Crystals of space group P-6m2: Debye temperature, density and Poisson's ratio

The data set covers 10 crystals of space group P-6m2. Their Debye temperature, density and Poisson's ratio are computed values, from PET-OMat-S calculations run in UPET.

| crystal | elastic Debye temperature (K) | density (g/cm³) | Poisson's ratio |
|---|---|---|---|
| SiC | 1158 | 3.0 | 0.1142 |
| Ti4AlGeC2 | 657 | 4.8 | 0.1962 |
| Zr2NCl | 474 | 6.3 | 0.2156 |
| MgMn6AlGa2As3 | 442 | 6.6 | 0.2473 |
| Mn4Sb3As | 284 | 7.2 | 0.2353 |
| CrFe3 | 502 | 8.6 | 0.2774 |
| InNi4Ge | 271 | 9.0 | 0.4045 |
| InAg9Sn2 | 144 | 9.2 | 0.4189 |
| TaV2N3 | 773 | 9.5 | 0.2184 |
| Ni2CuPt | 347 | 12.4 | 0.3330 |

Across the set, Debye temperature ranges from 144 K for InAg9Sn2 to 1158 K for SiC. In most cases, the entries with a higher Poisson's ratio are those with a lower Debye temperature. The trend does not hold for CrFe3 and Mn4Sb3As. Although CrFe3 has the higher Poisson's ratio of the two (0.2774 versus 0.2353), its Debye temperature of 502 K is higher than that of Mn4Sb3As (284 K).